We calculated the minimum direct gap and formation energy of 7 crystals that contain nitrogen with MS1, using VASP. The results are shown in the table below.

| crystal | structure | minimum direct gap (eV) | formation energy (eV/atom) |
|---|---|---|---|
| YSc3InN5 | R3m | 1.8 | -1.472 |
| CaTiN2 | I-42d | 3.1 | -1.377 |
| Sc3AlInN5 | R3m | 2.1 | -1.332 |
| KN3 | R-3m | 4.8 | -0.087 |
| LiN3 | R-3m | 4.6 | -0.060 |
| MgTiN2 | I-42d | 3.1 | -1.290 |
| NaN3 | R-3m | 4.9 | -0.038 |

The formation energy and the minimum direct gap tend to go together here. In most cases, a crystal whose formation energy is higher also has a minimum direct gap that is larger, although there can be exceptions. One exception is given by Sc3AlInN5 and CaTiN2, with values of formation energy of -1.332 eV/atom and -1.377 eV/atom and values of minimum direct gap of 2.1 eV and 3.1 eV. Here the crystal with the higher formation energy, Sc3AlInN5, has the smaller minimum direct gap. Consider the series LiN3 -0.060 eV/atom, NaN3 -0.038 eV/atom, KN3 -0.087 eV/atom. Only one element changes here, each time to the next one down the same group. The formation energy does not move steadily in one direction along the series. The crystal with the highest formation energy is NaN3 (-0.038 eV/atom), and the one with the lowest formation energy is YSc3InN5 (-1.472 eV/atom).